The degrees of spin polarisation near the Fermi level in the following table are calculated values. They were obtained with WC in FLEUR MaX-R8.1 for 9 crystals of three elements. The structures used here come from an earlier relaxation with PBE, not with the method of the present calculations. Unlike the other columns, the mean atomic mass comes straight from the formula and not from the calculations.

```
crystal  structure  mean atomic mass (u)  degree of spin polarisation (%)
NbVC2        P-6m2                    42                             1.59
Zr2CrN3     I4/mmm                    46                             3.27
Cr6CoCu      P-6m2                    54                            12.12
MgCo4Ge      P-6m2                    55                            59.89
Mn2CoNi       P2/m                    57                             8.45
CePd2P2     I4/mmm                    83                            59.21
MnFePd6     P4/mmm                    94                            18.64
Tb2BiO2     I4/mmm                   112                            94.57
MnFeW2      P4/mmm                   120                            45.38
```

In most cases, the crystals whose degree of spin polarisation near the Fermi level is higher are also those whose mean atomic mass is higher. MgCo4Ge and MnFePd6 go against this tendency. The degree of spin polarisation near the Fermi level is 59.89 % for MgCo4Ge and 18.64 % for MnFePd6, so it is higher for MgCo4Ge, but the mean atomic mass of MgCo4Ge is lower: 55 u compared with 94 u.